**Results for films that contain hafnium: mean nearest-neighbour distance and surface energy**

We calculated the mean nearest-neighbour distance and surface energy of 19 films that contain hafnium with PET-OMat-S, using UPET 0.3.1, and collect the values below.

```
crystal            crystal structure    film  mean nearest-neighbour distance (Å)  surface energy (J/m²)
Hf4ZnAu(100)                    C2/m  11.4 Å                                 2.89                  2.160
ZrHfO4(100)                     P2_1   5.0 Å                                 2.01                  1.466
Hf2NbN3(10-10)                 P-3m1   8.3 Å                                 2.12                  2.194
HfSiC2(11-20)                 P6_3mc   6.7 Å                                 1.91                  1.420
HfB2(10-11)                   P6/mmm   6.4 Å                                 1.99                  2.696
ZrHf2C3(001)                    Immm   9.8 Å                                 2.22                  3.294
Hf4N3(100)                    I4/mmm   9.1 Å                                 2.20                  1.600
HfTiSi2(100)                  Pmn2_1   7.4 Å                                 2.51                  1.849
HfTaSi4(100)                    Pmma   7.2 Å                                 2.52                  1.458
HfTi3(0001)                 P6_3/mmc   4.7 Å                                 2.71                  1.530
ZrHfTiN3(010)                   Imm2   8.9 Å                                 2.16                  1.122
ZrHf2MoC4(010)                  C2/m   8.1 Å                                 2.15                  2.792
HfCo(110)                  CsCl type  13.2 Å                                 2.66                  1.517
HfMoCN(11-20)                   P3m1   8.9 Å                                 2.11                  2.449
ZrHf2CN2(10-10)                P-3m1  11.3 Å                                 2.17                  2.544
ZrHfNi2Sn2(11-20)                R3m   8.5 Å                                 2.56                  1.776
ZrHfNiP(010)                  P2_1/m   3.6 Å                                 2.44                  2.030
Hf2NiPtSn2(11-20)                R3m   4.4 Å                                 2.55                  1.574
Hf4NiP(101)                   P4/mcc   6.0 Å                                 2.61                  1.695
```

The mean nearest-neighbour distance is largest for Hf4ZnAu(100) at 2.89 Å and smallest for HfSiC2(11-20) at 1.91 Å. Sorting the crystals by surface energy gives no recognizable pattern in the mean nearest-neighbour distance. With surface energies of 2.160 J/m² and 2.194 J/m², Hf4ZnAu(100) and Hf2NbN3(10-10) are close in surface energy. Their mean nearest-neighbour distances differ clearly, at 2.89 Å and 2.12 Å.